### Calculated mean nearest-neighbour distance and density of crystals of space group P6_3/mmc

This table collects calculated mean nearest-neighbour distance and density for 11 crystals of space group P6_3/mmc, obtained with PBEsol as implemented in CP2K 2026.2. The mean atomic mass is not a result of the calculations but follows directly from the formula.

| crystal | mean nearest-neighbour distance (Å) | density (g/cm³) | mean atomic mass (u) |
|---|---|---|---|
| LiAlC | 2.19 | 2.1 | 15.31 |
| LiBC | 1.84 | 2.2 | 9.92 |
| LiO | 1.80 | 2.3 | 11.47 |
| AlN | 1.91 | 3.4 | 20.49 |
| LiGaC | 2.20 | 4.0 | 29.56 |
| LiInC | 2.40 | 4.9 | 44.59 |
| Zr2InC | 2.51 | 7.1 | 77.32 |
| In3Cd | 3.26 | 7.6 | 114.22 |
| LaInPd2 | 2.85 | 9.0 | 116.64 |
| Pd2Si | 2.53 | 9.5 | 80.31 |
| Hf3C2 | 2.23 | 12.5 | 111.90 |

Crystals with a higher mean atomic mass mostly have a larger mean nearest-neighbour distance as well. Compared with Zr2InC, Hf3C2 has the higher mean atomic mass (111.90 u against 77.32 u), but its mean nearest-neighbour distance, 2.23 Å, is smaller than the 2.51 Å of Zr2InC.